Let's start with the table. It has 12 point defects in crystals that contain aluminium, and the distance to the site's neighbours and substitution energy for each come from calculations with SevenNet-l3i5 in SevenNet.

| crystal | crystal structure | defect | mean distance to neighbours (Å) | substitution energy (eV) |
|---|---|---|---|---|
| Y3Sc2Al2N7 | R3m | C-doped, cell of 42 atoms | 2.24 | 2.79 |
| Hf2Al3Cu | R-3m | Fe-doped, cell of 24 atoms | 2.56 | 0.43 |
| AlInSbAs | P3m1 | Pb-doped, cell of 36 atoms | 2.86 | 0.63 |
| Al2AsP | R3m | S-doped, cell of 28 atoms | 2.45 | −0.27 |
| Al2SbAs | P-4m2 | Se-doped, cell of 32 atoms | 2.62 | 0.02 |
| Hf4AlInC2 | P-6m2 | Cd-doped, cell of 32 atoms | 3.24 | 0.53 |
| V3Al | Pm-3n | Zn-doped, cell of 32 atoms | 2.68 | 0.45 |
| Zn2AlCuTe4 | I-42m | In-doped, cell of 40 atoms | 2.83 | 0.37 |
| Sc3AlN4 | Cmmm | O-doped, cell of 32 atoms | 2.27 | −2.98 |
| Al4AsP3 | R3m | In-doped, cell of 32 atoms | 2.54 | 0.88 |
| AlP | zinc blende | S-doped, cell of 32 atoms | 2.44 | −0.59 |
| Al3GaO6 | R3 | N-doped, cell of 40 atoms | 1.95 | 5.37 |

The substitution energy spans from −2.98 eV for O-doped Sc3AlN4 up to 5.37 eV for N-doped Al3GaO6. Knowing the distance to the site's neighbours of a crystal in this table doesn't really tell you much about its substitution energy. So two crystals can match in distance to the site's neighbours and still differ in substitution energy: C-doped Y3Sc2Al2N7 and O-doped Sc3AlN4 have 2.24 Å and 2.27 Å, but 2.79 eV and −2.98 eV. All defects here carry no charge. Their energies assume that atoms are exchanged with the pure elements.